## Results for crystals that contain arsenic: volume per atom and density

The following table holds results for 14 crystals that contain arsenic, namely their volume per atom and density. These were computed with PBE in VASP. No calculation is involved in the mean atomic mass, which is obtained from the formula.

```
crystal	volume per atom (Å³)	density (g/cm³)	mean atomic mass (u)
PdReAs (P31m)	15.483	13.1	122.5
Ga2In2Sb3As (Pm)	31.586	5.3	101.2
AlGaIn2Sb2As2 (Pm)	29.810	5.0	90.0
Ga3InSb2As2 (Amm2)	28.349	5.3	89.7
SrPd2AsP (P4mm)	19.582	6.9	81.3
GaInAsP (P3m1)	25.090	4.8	72.6
Ga4As3N (P-43m)	20.257	5.3	64.7
Cu4AgAs3S4 (Pm)	20.120	4.9	59.6
Y4AsClO4 (C2/m)	18.282	4.8	53.0
Nb2PbAs2O9 (I4/mmm)	12.891	6.3	49.1
AlGaAsN (P222_1)	16.584	4.6	46.4
Li2Mg3As2Se (P4/mmm)	18.960	3.5	39.5
B6As5N (P31m)	12.357	5.1	37.8
Al3BAs2N2 (Pmm2)	14.431	3.9	33.7
```

In this table, a larger volume per atom mostly goes along with a higher mean atomic mass. This does not hold for Ga4As3N and PdReAs. Although Ga4As3N has the larger volume per atom of the two (20.257 Å³ against 15.483 Å³), its mean atomic mass is lower, at 64.7 u against 122.5 u. Looking at the volume per atom column, Ga2In2Sb3As comes out on top with 31.586 Å³ and B6As5N at the bottom with 12.357 Å³.